Table of minimum direct gap and electron affinity: films with (11-20) faces that contain arsenic

Below are the minimum direct gap and electron affinity of 6 films with (11-20) faces that contain arsenic, as calculated using PBE+D3 in VASP. The geometries used here are those obtained from an earlier relaxation with PBE.

| crystal | crystal structure | film | minimum direct gap (eV) | electron affinity (eV) |
|---|---|---|---|---|
| Al2AsP(11-20) | R3m | 6.0 Å | 0.37 | 5.1 |
| Al3As2P(11-20) | P3m1 | 6.0 Å | 0.46 | 5.1 |
| Al2BiAs(11-20) | P3m1 | 6.4 Å | 0.59 | 4.4 |
| Ga2SbAs(11-20) | R3m | 8.5 Å | 0.83 | 4.0 |
| GaInSbAs(11-20) | P3m1 | 8.7 Å | 0.90 | 4.0 |
| AlGa2As3(11-20) | P3m1 | 10.2 Å | 1.12 | 4.2 |

Splitting the table, the 3 crystals that contain gallium give a mean electron affinity of 4.1 eV and the others 4.9 eV. There is a general tendency for the minimum direct gap to be smaller where the electron affinity is larger. AlGa2As3(11-20) and Ga2SbAs(11-20) are an exception: the electron affinity of AlGa2As3(11-20) is larger (4.2 eV against 4.0 eV), but its minimum direct gap of 1.12 eV is larger than that of Ga2SbAs(11-20) (0.83 eV).